Table of calculated effective hole mass and band gap for crystals that contain yttrium

For 8 crystals that contain yttrium, the effective hole mass and band gap were calculated with PBEsol. The calculations were performed with SIESTA, and the results are collected in the table. The crystal structures were relaxed beforehand with PBE. The mean atomic mass is not a calculated quantity. It follows directly from the chemical formula.

```
crystal   structure  hole mass (mₑ)  mean atomic mass (u)  band gap (eV)
YTaO4         P-4m2            1.36                 55.64           2.27
LuY2ClO4     P4/mmm            1.15                 56.53           1.22
LuYO3          P3m1            0.86                 62.37           4.05
Y4S5O            Cm            0.51                 53.19           1.78
YScAl2N4       Pmm2            0.41                 30.48           0.71
YSc3InN5        R3m            0.40                 40.86           0.44
YAlInN3        Imm2            0.40                 45.45           1.13
YScAlN3        Imm2            0.38                 33.81           0.47
```

The band gaps and mean atomic masses in the table are broadly correlated: crystals with a larger band gap mostly show a higher mean atomic mass. This trend is not followed by YScAl2N4 and YSc3InN5. For YScAl2N4, the band gap is 0.71 eV and the mean atomic mass is 30.48 u, while for YSc3InN5 they are 0.44 eV and 40.86 u. Thus the band gap of YScAl2N4 is larger, but its mean atomic mass is lower. The mean band gap amounts to 2.33 eV for the 4 crystals that contain oxygen and to 0.69 eV for all other crystals in the table.

It is known that PBEsol usually gives band gaps smaller than those measured.